Density of states near the Fermi level, distance to the site's neighbours and change in volume per atom of point defects in crystals that contain tantalum

Calculations with r2SCAN+D3(BJ)-ATM in the unnamed plane-wave code provide the density of states near the Fermi level, distance to the site's neighbours and change in volume per atom of the 14 point defects in crystals that contain tantalum shown in the table below.

```json
[
  {"crystal": "TaSiC2", "crystal structure": "P3m1", "defect": "In-doped, cell of 32 atoms", "DOS within 0.4 eV of the Fermi level (states/eV per atom)": 0.169, "mean distance to neighbours (Å)": 2.17, "change in volume (%)": 2.77},
  {"crystal": "TaW2Si6", "crystal structure": "C2/m", "defect": "Sc-doped, cell of 45 atoms", "DOS within 0.4 eV of the Fermi level (states/eV per atom)": 0.198, "mean distance to neighbours (Å)": 2.69, "change in volume (%)": 0.66},
  {"crystal": "TaWMoS6", "crystal structure": "P3m1", "defect": "Te-doped, cell of 36 atoms", "DOS within 0.4 eV of the Fermi level (states/eV per atom)": 0.239, "mean distance to neighbours (Å)": 2.71, "change in volume (%)": 2.33},
  {"crystal": "HfTaC2", "crystal structure": "R-3m", "defect": "F-doped, cell of 28 atoms", "DOS within 0.4 eV of the Fermi level (states/eV per atom)": 0.246, "mean distance to neighbours (Å)": 2.45, "change in volume (%)": 1.18},
  {"crystal": "HfTa3C4", "crystal structure": "Pm-3m", "defect": "O-doped, cell of 32 atoms", "DOS within 0.4 eV of the Fermi level (states/eV per atom)": 0.293, "mean distance to neighbours (Å)": 2.36, "change in volume (%)": 0.17},
  {"crystal": "Ta3Mo3N4", "crystal structure": "P4mm", "defect": "5% O", "DOS within 0.4 eV of the Fermi level (states/eV per atom)": 0.294, "mean distance to neighbours (Å)": 2.25, "change in volume (%)": 0.05},
  {"crystal": "TiTaCN", "crystal structure": "R3m", "defect": "Bi-doped, cell of 28 atoms", "DOS within 0.4 eV of the Fermi level (states/eV per atom)": 0.301, "mean distance to neighbours (Å)": 2.35, "change in volume (%)": 3.69},
  {"crystal": "ZrTa3C4", "crystal structure": "Pm-3m", "defect": "Si-doped, cell of 32 atoms", "DOS within 0.4 eV of the Fermi level (states/eV per atom)": 0.306, "mean distance to neighbours (Å)": 2.42, "change in volume (%)": 3.06},
  {"crystal": "Hf3TaNb2N6", "crystal structure": "P3m1", "defect": "16.7% S", "DOS within 0.4 eV of the Fermi level (states/eV per atom)": 0.311, "mean distance to neighbours (Å)": 2.58, "change in volume (%)": 7.46},
  {"crystal": "Ti3Ta3Al2C4", "crystal structure": "P3m1", "defect": "8.33% Ag", "DOS within 0.4 eV of the Fermi level (states/eV per atom)": 0.334, "mean distance to neighbours (Å)": 2.49, "change in volume (%)": 0.61},
  {"crystal": "TaW2Mo2N5", "crystal structure": "P3m1", "defect": "C-doped, cell of 40 atoms", "DOS within 0.4 eV of the Fermi level (states/eV per atom)": 0.435, "mean distance to neighbours (Å)": 2.17, "change in volume (%)": 0.06},
  {"crystal": "TaVC2", "crystal structure": "P4/mmm", "defect": "W-doped, cell of 32 atoms", "DOS within 0.4 eV of the Fermi level (states/eV per atom)": 0.494, "mean distance to neighbours (Å)": 2.15, "change in volume (%)": -0.58},
  {"crystal": "TaV2MoSi4", "crystal structure": "Pmm2", "defect": "25% Zr", "DOS within 0.4 eV of the Fermi level (states/eV per atom)": 0.526, "mean distance to neighbours (Å)": 2.83, "change in volume (%)": 5.15},
  {"crystal": "Ta4Ru3W", "crystal structure": "I4/mmm", "defect": "Nb-doped, cell of 32 atoms", "DOS within 0.4 eV of the Fermi level (states/eV per atom)": 0.808, "mean distance to neighbours (Å)": 2.76, "change in volume (%)": 0.02}
]
```

Nb-doped Ta4Ru3W stands at the upper end of the range, with a density of states near the Fermi level of 0.808 states/eV per atom, and In-doped TaSiC2 at the lower end, with 0.169 states/eV per atom. No clear relation between the density of states near the Fermi level and the change in volume per atom is evident in this table. Si-doped ZrTa3C4 and Hf3TaNb2N6 with 16.7% S have nearly the same density of states near the Fermi level, 0.306 states/eV per atom and 0.311 states/eV per atom, yet clearly different values of change in volume per atom, 3.06 % and 7.46 %.